### The minimum direct gap, electron affinity and ionisation energy of sheets that contain sulfur

What follows is a table of 6 sheets that contain sulfur. For each, the minimum direct gap, electron affinity and ionisation energy come from calculations with vdW-DF2, carried out in SIESTA. These calculations start from structures that had already been relaxed, using PBE+D3(BJ) rather than the method applied here.

```
crystal	form	minimum direct gap (eV)	electron affinity (eV)	ionisation energy (eV)
ZrHfS4	single layer	1.1	5.469	6.602
HfS3	2 layers	1.2	5.063	6.215
In3Se2S	single layer	1.8	4.519	6.225
MoSeS	2 layers	1.5	4.277	5.376
W4MoS10	single layer	1.9	4.237	6.116
Ga2SeS	2 layers	1.8	4.050	5.838
```

The minimum direct gap and the electron affinity are broadly linked in an inverse way, in that crystals with a larger minimum direct gap mostly show a smaller electron affinity. Compare In3Se2S and MoSeS: the minimum direct gap is larger for In3Se2S (1.8 eV, against 1.5 eV), while the electron affinity is larger (4.519 eV, against 4.277 eV). The largest minimum direct gap belongs to W4MoS10 (1.9 eV), while ZrHfS4 has the smallest (1.1 eV). If we separate the 3 crystals that contain selenium from the rest, the mean minimum direct gap comes to 1.7 eV for that group and 1.4 eV for the others.